Below are Young's modulus, density, volume per atom and bulk modulus of 6 crystals with the zinc-blende structure, all computed with RPBE+D3 in VASP.

```
crystal  Young's modulus (GPa)  density (g/cm³)  volume per atom (Å³)  bulk modulus (GPa)
InP                      76.67            4.612                26.248                  59
InSb                     47.74            5.449                36.051                  38
GaBi                     51.48            6.999                33.061                  38
InAs                     59.90            5.370                29.333                  49
InN                     122.66            6.631                16.131                 114
GaSb                     73.48            5.372                29.596                  48
```

The volume per atom is mostly smaller where the Young's modulus is higher. Against this tendency, the Young's modulus of GaSb exceeds that of InAs (73.48 GPa against 59.90 GPa), while its volume per atom is larger: 29.596 Å³ against 29.333 Å³.